This table covers 7 crystals of space group C2/m that contain oxygen and gives formation energy, band gap and effective hole mass for each. The values come from PBEsol calculations run in VASP.

| crystal | formation energy (eV/atom) | band gap (eV) | hole mass (mₑ) |
|---|---|---|---|
| Bi4INO4 | -0.7359 | 0.316 | 1.0 |
| LiAg7O4 | -0.3051 | 0.512 | 0.4 |
| KTlO | -1.0064 | 1.084 | 1.5 |
| Hf2SiGeO8 | -2.8540 | 1.585 | 1.7 |
| ScTaPb2O6 | -2.4589 | 2.248 | 0.7 |
| NaSc2AgO4 | -2.5766 | 2.281 | 1.8 |
| WGe2O5 | -1.5976 | 2.612 | 2.7 |

Sort the rows by effective hole mass, and the band gap mostly rises along with it. Exceptions exist. Take KTlO: its effective hole mass, 1.5 mₑ, is larger than that of ScTaPb2O6, 0.7 mₑ. Yet its band gap, 1.084 eV, is smaller than that of ScTaPb2O6, 2.248 eV. WGe2O5 has the largest effective hole mass in the table, 2.7 mₑ. LiAg7O4 has the smallest effective hole mass, 0.4 mₑ.

Some of these crystals exist only on paper. Calculations of this kind do not show which ones can be made.